# Computed density, maximum zone-centre phonon frequency without LO shift and minimum optical phonon frequency for crystals of space group I4mm

We calculated the density, maximum zone-centre phonon frequency without LO shift and minimum optical phonon frequency of 8 crystals of space group I4mm with MACE-MPA-0+D3(BJ), using MACE, and collected the results in this table. The mean atomic mass column comes straight from the chemical formula, not from the calculations.

```
crystal     mean atomic mass (u)  density (g/cm³)  max. phonon at Γ, no LO shift (cm⁻¹)  min. optical phonon at Γ (cm⁻¹)
ZrHfPb2O6                     78              8.9                                 788.8                           -86.76
HfSnPb2O6                     81              9.5                                 762.7                           -96.54
Sr2CaZr2O7                    42              4.7                                 760.4                          -129.82
Sr3ZrHfO7                     54              6.0                                 743.1                           -32.88
YGaPbO4                       61              7.9                                 623.9                            56.88
ZnSn3O4                       61              5.6                                 538.9                            77.05
ScBiSO2                       64              6.9                                 535.5                            74.68
MgSnS2                        52              4.1                                 319.7                            54.27
```

Crystals with a higher maximum zone-centre phonon frequency without LO shift tend to have a lower minimum optical phonon frequency. ZrHfPb2O6 and Sr2CaZr2O7 go against the trend. With 788.8 cm⁻¹ against 760.4 cm⁻¹, ZrHfPb2O6 has the higher maximum zone-centre phonon frequency without LO shift, yet its minimum optical phonon frequency of -86.76 cm⁻¹ is higher than the -129.82 cm⁻¹ of Sr2CaZr2O7. For the 3 crystals that contain zirconium, the mean minimum optical phonon frequency comes to -83.15 cm⁻¹. The remaining crystals average 33.27 cm⁻¹. Where you see a negative value in the phonon table, read it as an imaginary frequency. Any such mode tells us this form of the structure is not stable.